**Computed Poisson's ratio and elastic constant C12 for crystals of space group P4/mmm**

The table below lists the Poisson's ratio and elastic constant C12 of 8 crystals of space group P4/mmm, calculated with PET-OMat-S in UPET 0.3.1.

| crystal | Poisson's ratio | C12 (GPa) |
|---|---|---|
| Ta4Co4NiRu | 0.3708 | 194.28 |
| AlNiCu2 | 0.3212 | 143.54 |
| Mn3Fe13 | 0.2679 | 114.54 |
| CuPtTe2 | 0.4042 | 109.65 |
| Al3Ni2Ag | 0.3235 | 106.94 |
| MgSnS2 | 0.2779 | 59.64 |
| Fe6RuGe | 0.2658 | 23.36 |
| MnFeNi2 | 0.2474 | −12.98 |

A higher elastic constant C12 tends to go with a higher Poisson's ratio, although the relation is not strict. Compared with CuPtTe2, AlNiCu2 has a higher elastic constant C12 (143.54 GPa versus 109.65 GPa) but a lower Poisson's ratio (0.3212 versus 0.4042), contrary to the general pattern. Values of the elastic constant C12 extend from 194.28 GPa in the case of Ta4Co4NiRu to −12.98 GPa in the case of MnFeNi2.